**Calculated band gap, mean nearest-neighbour distance and formation energy for crystals of space group P-42m**

This table lists the band gap, mean nearest-neighbour distance and formation energy of 10 crystals of space group P-42m, as calculated with r2SCAN in the unnamed plane-wave code. Unlike the other columns, the mean atomic mass comes directly from the formula.

| crystal | band gap (eV) | mean nearest-neighbour distance (Å) | formation energy (eV/atom) | mean atomic mass (u) |
|---|---|---|---|---|
| Ga5InAs2N8 | 0.0 | 1.998 | -0.0043 | 45 |
| Ta2SiGe4Pb | 0.0 | 2.494 | 0.6462 | 111 |
| NaLuRhSb | 0.0 | 2.915 | -0.4952 | 106 |
| LiInO | 0.0 | 1.995 | -1.0276 | 46 |
| Ga4SbAs2P | 0.5 | 2.447 | -0.3757 | 73 |
| LiTaCu2Se4 | 1.7 | 2.458 | -0.7936 | 79 |
| ScAlIn2N4 | 1.8 | 2.002 | -0.8637 | 45 |
| ZnAl2Te4 | 2.0 | 2.647 | -0.5721 | 90 |
| ScAl2InN4 | 2.8 | 1.969 | -1.2146 | 34 |
| ScAlGa2N4 | 3.0 | 1.942 | -1.1181 | 33 |

Of the crystals in the table, 4 contain aluminium. Their mean band gap is 2.4 eV, while the remaining ones average 0.4 eV. In most cases, the crystals whose band gap is larger have a lower formation energy. Compared with LiInO, ZnAl2Te4 has the larger band gap (2.0 eV against 0.0 eV), yet its formation energy, at -0.5721 eV/atom against -1.0276 eV/atom, is higher.